The following 8 crystals of space group Fmmm that contain indium were calculated with PBE in GPAW 26.7.0. The table gives their lattice parameter c, lattice parameter b and mean nearest-neighbour distance.

| crystal | c (Å) | b (Å) | mean nearest-neighbour distance (Å) |
|---|---|---|---|
| In2H2Cl3F | 10.254 | 9.4297 | 2.173 |
| AlInCu | 9.166 | 8.9570 | 2.679 |
| InTlAsI | 12.347 | 11.5840 | 2.983 |
| AlGa5In2 | 12.973 | 8.2835 | 2.964 |
| InTlAsBr | 12.255 | 11.1938 | 2.902 |
| GaInTeSe | 11.979 | 11.7439 | 2.735 |
| In2H2ClF3 | 9.400 | 8.5018 | 2.052 |
| InTlAsCl | 12.227 | 10.9929 | 2.847 |

The lattice parameter c ranges from 9.166 Å for AlInCu to 12.973 Å for AlGa5In2. There is a positive tendency: where the mean nearest-neighbour distance is larger, the lattice parameter c is usually larger. AlInCu is an exception to this: its mean nearest-neighbour distance is larger than that of In2H2Cl3F (2.679 Å against 2.173 Å), yet its lattice parameter c is smaller (9.166 Å against 10.254 Å).